Log entry: maximum atomic spin moment and surface energy of films that contain oxygen

Here are maximum atomic spin moment and surface energy for 12 films that contain oxygen. All values come from PBE calculations run in GPAW.

| crystal | crystal structure | film | max. spin moment of an atom (μB) | surface energy (J/m²) |
|---|---|---|---|---|
| CeRuPO(100) | P4/nmm | 6.0 Å | 0.5 | 1.526 |
| MgNiO2(10-10) | R-3m | 3.5 Å | 1.5 | 1.510 |
| TiTaO4(010) | Cmmm | 10.2 Å | 0.5 | 0.457 |
| NbVO4(100) | Imm2 | 4.0 Å | 1.6 | 0.371 |
| TiVO4(100) | P-42_1m | 6.9 Å | 1.5 | 0.580 |
| YCrO3(100) | Pnma | 11.2 Å | 2.6 | 1.383 |
| HfVO4(010) | Pc | 9.9 Å | 1.0 | 1.215 |
| VCrO4(110) | I4_1md | 9.1 Å | 2.5 | 0.511 |
| TiNiO3(0001) | R-3 | 13.8 Å | 1.5 | 1.393 |
| TaCrO4(100) | Cmmm | 9.8 Å | 2.9 | 1.599 |
| VPO4(100) | I-4 | 10.5 Å | 1.8 | 0.633 |
| MnO(110) | rock salt | 6.3 Å | 4.3 | 1.078 |

Splitting the table: the 3 crystals that contain chromium average 2.7 μB in maximum atomic spin moment, the rest 1.6 μB. We see no clear connection between surface energy and maximum atomic spin moment for these crystals.